**Results for crystals that contain gallium: volume per atom, basal-plane product of resistivity and mean free path and formation energy**

The table below lists the volume per atom, basal-plane product of resistivity and mean free path and formation energy of 8 crystals that contain gallium, calculated with r2SCAN in the unnamed code.

| crystal | structure | volume per atom (Å³) | basal-plane product of resistivity and mean free path (×10⁻¹⁶ Ω m²) | formation energy (eV/atom) |
|---|---|---|---|---|
| YGa2 | P6/mmm | 20.827 | 14.363 | -0.7869 |
| Sc2ZnGa | P4/mmm | 18.484 | 14.136 | -0.5677 |
| TiGa3 | I4/mmm | 15.440 | 14.000 | -0.4022 |
| BaGa3Pt | I4mm | 21.835 | 11.487 | -0.7065 |
| Ta3GaRu2 | P4/mmm | 16.132 | 10.371 | -0.2714 |
| GaAuPd2Sn | P3m1 | 18.396 | 9.798 | -0.3157 |
| CaGaC | P4/nmm | 17.549 | 8.725 | 0.2526 |
| GaInAg2 | P4/mmm | 18.794 | 7.892 | 0.0528 |

Of the crystals in the table, YGa2 has the largest basal-plane product of resistivity and mean free path at 14.363 ×10⁻¹⁶ Ω m², and GaInAg2 the smallest at 7.892 ×10⁻¹⁶ Ω m². Crystals with a higher formation energy tend to have a smaller basal-plane product of resistivity and mean free path, although the relation is not strict. Not every pair follows the trend, however. Sc2ZnGa has a higher formation energy than BaGa3Pt, with -0.5677 eV/atom compared with -0.7065 eV/atom, but its basal-plane product of resistivity and mean free path of 14.136 ×10⁻¹⁶ Ω m² is larger than the 11.487 ×10⁻¹⁶ Ω m² of BaGa3Pt.